### Tabulated longitudinal speed of sound, shear modulus and Poisson's ratio for crystals of four elements

Here we turn to 8 crystals of four elements. Their longitudinal speed of sound, shear modulus and Poisson's ratio, as listed in the table, come from calculations with PBE+D4 performed in CP2K. Calculations of this kind do not show whether all of these crystals can be made. Some of them exist only on paper.

```
crystal            longitudinal speed of sound (km/s)  shear modulus (GPa)  Poisson's ratio
CdHgTeS (Pmm2)                                    3.1                11.00           0.3918
BaInIO2 (Cmcm)                                    3.2                15.90           0.2959
In3SbAsP (Cm)                                     4.0                24.64           0.2965
Zn3HgSe2S2 (P3m1)                                 4.1                23.64           0.3337
In4SbAsP2 (P-4m2)                                 4.1                25.07           0.3024
AlIn2AsP2 (P3m1)                                  5.1                33.38           0.2848
Al3BSb2As2 (Amm2)                                 5.3                40.03           0.2585
InBPN (P3m1)                                      6.7                75.60           0.2592
```

Crystals with a higher shear modulus tend to have a higher longitudinal speed of sound as well. The tendency is not without exceptions. Thus In3SbAsP has a higher shear modulus than Zn3HgSe2S2 (24.64 GPa against 23.64 GPa), yet its longitudinal speed of sound is lower: 4.0 km/s compared with 4.1 km/s.

Averaged over the 4 crystals that contain phosphorus, the shear modulus is 39.67 GPa, whereas the others average 22.64 GPa. The shear modulus ranges from 11.00 GPa for CdHgTeS to 75.60 GPa for InBPN.